**Calculated values of band gaps for crystals that contain zinc**

Using HSE06@PBE in GPAW, we calculated the band gaps of 15 crystals that contain zinc, which the table below summarizes. Structural relaxation had been carried out with PBE before the present calculations. The column of mean atomic mass is determined by the formula, not by the calculations.

<table>
<tr><th>crystal</th><th>mean atomic mass (u)</th><th>band gap (eV)</th></tr>
<tr><td>Zn3CdTe4 (Amm2)</td><td>102.4</td><td>1.627</td></tr>
<tr><td>ZnCdSn2PbSe5 (Cm)</td><td>101.7</td><td>0.601</td></tr>
<tr><td>ZnCd5Se6 (R3)</td><td>91.8</td><td>1.404</td></tr>
<tr><td>Na2ZnTe2 (P2_1/c)</td><td>73.3</td><td>2.432</td></tr>
<tr><td>Zn6Cd2Te2SeS5 (Cmm2)</td><td>69.5</td><td>1.670</td></tr>
<tr><td>Zn3Cd5S8 (Cm)</td><td>63.4</td><td>2.155</td></tr>
<tr><td>Mg2Zn4Se5S (P3m1)</td><td>61.4</td><td>2.453</td></tr>
<tr><td>ZnCd2SnO4 (Pmm2)</td><td>59.1</td><td>1.403</td></tr>
<tr><td>HfZn2SnO6 (R3)</td><td>52.4</td><td>4.271</td></tr>
<tr><td>Zn3CdO4 (P-4m2)</td><td>46.6</td><td>1.776</td></tr>
<tr><td>Mg2ZnCdS4 (P4mm)</td><td>44.3</td><td>1.470</td></tr>
<tr><td>Zn3SO2 (Cmc2_1)</td><td>43.4</td><td>2.662</td></tr>
<tr><td>CaZn5O6 (P-4m2)</td><td>38.6</td><td>2.659</td></tr>
<tr><td>Na2ZnS2 (P2_1/c)</td><td>35.1</td><td>3.307</td></tr>
<tr><td>Mg3Zn2O5 (Immm)</td><td>28.4</td><td>4.270</td></tr>
</table>

Where the band gap is larger, the mean atomic mass is usually lower. The trend does not hold for Na2ZnTe2 and Mg2ZnCdS4. Although the band gap of Na2ZnTe2 is larger (2.432 eV compared with 1.470 eV), its mean atomic mass is higher, at 73.3 u against 44.3 u.